# Point defects in crystals that contain silicon compared by distance to the site's neighbours and change in volume per atom

For 11 point defects in crystals that contain silicon, the distance to the site's neighbours and change in volume per atom shown below come from calculations with r2SCAN, run in the unnamed code.

```
crystal    crystal structure                      defect  mean distance to neighbours (Å)  change in volume (%)
Co3IrSi4                  R3                    16.7% Ni                             2.57                 0.494
Sr3SiO                  Imma  Sb-doped, cell of 40 atoms                             3.64                 0.382
RuSi                   P2_13                    12.5% Ir                             2.71                 0.586
CdSiAs2                I-42d                      10% Ga                             2.54                -0.135
Si2GeC                  P3m1   N-doped, cell of 36 atoms                             2.06                 0.373
Th2SiGeO8              I-4m2  Al-doped, cell of 48 atoms                             1.76                -0.244
GaCuSiO4                  Cc  Mn-doped, cell of 42 atoms                             2.04                 1.088
NbSi5C6                 P3m1                     16.7% B                             2.08                 1.945
SiSn                    Ama2  As-doped, cell of 32 atoms                             2.51                 0.300
BaSi2                 P4_332  In-doped, cell of 24 atoms                             2.65                 2.480
SiO2                P4_12_12                    12.5% Au                             1.94                 2.382
```

Set side by side, the changes in volume per atom and distances to the site's neighbours in the table do not follow each other in any obvious way. Looking at distance to the site's neighbours alone, Sb-doped Sr3SiO leads with 3.64 Å, and Al-doped Th2SiGeO8 trails with 1.76 Å.